Films with (11-20) faces: band gap, surface energy and density of states near the Fermi level

The table below lists band gap, surface energy and density of states near the Fermi level for 12 films with (11-20) faces. All values are calculated, using PBEsol in VASP 6.6.1.

| crystal | crystal structure | film | band gap (eV) | surface energy (J/m²) | DOS within 0.2 eV of the Fermi level (states/eV per atom) |
|---|---|---|---|---|---|
| CdCuS2(11-20) | P3m1 | 7.6 Å | 0.000 | 0.369 | 0.508 |
| ZnGeAs2(11-20) | R3m | 6.0 Å | 0.000 | 0.627 | 0.397 |
| In3Au2Sn(11-20) | R3m | 9.3 Å | 0.000 | 0.652 | 0.470 |
| InNiAg(11-20) | P3m1 | 6.6 Å | 0.000 | 1.039 | 0.590 |
| Cd2NF(11-20) | R-3m | 5.2 Å | 0.000 | 1.065 | 0.479 |
| CaSi2(11-20) | R-3m | 7.6 Å | 0.000 | 1.202 | 0.559 |
| AlCu(11-20) | R-3m | 5.5 Å | 0.000 | 1.352 | 0.440 |
| LuZrHf2(11-20) | P-6m2 | 4.8 Å | 0.000 | 1.722 | 1.516 |
| MgBC(11-20) | P-6m2 | 8.5 Å | 0.000 | 1.762 | 0.254 |
| NiCu(11-20) | R-3m | 8.6 Å | 0.000 | 2.382 | 1.102 |
| ZrHfCO(11-20) | R3m | 6.5 Å | 0.000 | 2.884 | 0.556 |
| Ti4C3N(11-20) | R-3m | 4.5 Å | 0.000 | 3.861 | 0.501 |

Sorting by surface energy doesn't put the densities of states near the Fermi level in any clear order. Of these crystals, 3 contain carbon. Their mean surface energy is 2.836 J/m², against 1.157 J/m² for the rest.